Films that contain phosphorus and their electron affinity, ionisation energy, band gap and surface energy

The table below lists the electron affinity, ionisation energy, band gap and surface energy of 10 films that contain phosphorus, all calculated at the PBEsol level with GPAW.

| crystal | crystal structure | film | electron affinity (eV) | ionisation energy (eV) | band gap (eV) | surface energy (J/m²) |
|---|---|---|---|---|---|---|
| GaP(11-20) | wurtzite | 7.7 Å | 3.785 | 5.5 | 1.7 | 0.8 |
| NbPO5(100) | P4/nmm | 9.7 Å | 5.291 | 7.6 | 2.3 | 1.3 |
| In3SbAsP(100) | Imm2 | 4.4 Å | 3.790 | 4.8 | 1.0 | 0.5 |
| NaLaCd4P4(100) | P2/m | 7.0 Å | 3.360 | 4.4 | 1.0 | 0.5 |
| In3As2P(100) | Imm2 | 4.3 Å | 3.637 | 5.2 | 1.6 | 0.5 |
| Al3AsP2(100) | Imm2 | 5.9 Å | 5.224 | 5.5 | 0.3 | 1.0 |
| Al2InP3(100) | I-4m2 | 4.0 Å | 3.808 | 5.7 | 1.8 | 0.7 |
| AlIn2P2N(11-20) | P3m1 | 5.8 Å | 4.522 | 5.2 | 0.6 | 0.8 |
| Al6SbAs2P3(100) | C2 | 18.0 Å | 4.566 | 5.3 | 0.7 | 0.9 |
| Al5AsP4(100) | I-4 | 8.7 Å | 4.740 | 5.3 | 0.5 | 1.5 |

- At 5.291 eV, the electron affinity of NbPO5(100) is the largest in the table, whereas that of NaLaCd4P4(100), at 3.360 eV, is the smallest.
- In most cases, the crystal with the larger electron affinity of a given pair is also the one with the higher surface energy.
- Compare Al2InP3(100) with GaP(11-20): the electron affinity is larger for Al2InP3(100) (3.808 eV, against 3.785 eV), whereas the surface energy is lower (0.7 J/m², against 0.8 J/m²).
- The 5 crystals that contain aluminium have a mean electron affinity of 4.572 eV, the remainder one of 3.973 eV.